# Crystals that contain selenium compared by volume per atom and formation energy

Each row of the table belongs to one of 15 crystals that contain selenium and gives volume per atom and formation energy, calculated with PBEsol in GPAW 26.7.0.

```
crystal       structure  volume per atom (Å³)  formation energy (eV/atom)
Ag3PSe4          Pmn2_1                  23.3                      −0.069
Cd4As2Se          P-6m2                  28.6                      −0.094
GeSnTeSe           Amm2                  26.2                      −0.242
AlGeAsSe         P4/mmm                  19.5                      −0.250
Sn2TeSe          P4/mmm                  28.7                      −0.328
ZnCu2GeSe2S2     Pmn2_1                  19.8                      −0.416
GePb2Se3          P-3m1                  25.9                      −0.419
Sn2PbSe2S          P3m1                  26.0                      −0.475
LiAuSe         P6_3/mmc                  19.6                      −0.486
RbKSe3               Cm                  30.6                      −0.793
Sc2Ni2SnSe          R3m                  17.4                      −0.845
MgCdSe2            P3m1                  27.1                      −0.889
LaAlSe3           I-4m2                  29.1                      −1.254
Zr4SeC2S          P-3m1                  15.4                      −1.427
LaY2Se3            Immm                  24.4                      −1.908
```

With −0.069 eV/atom, Ag3PSe4 has the highest formation energy in the table, while LaY2Se3 has the lowest, −1.908 eV/atom. Here, knowing the volume per atom of a crystal says little about its formation energy. For Cd4As2Se and LaAlSe3, similar values of volume per atom, 28.6 Å³ and 29.1 Å³, come with distinct values of formation energy, −0.094 eV/atom and −1.254 eV/atom.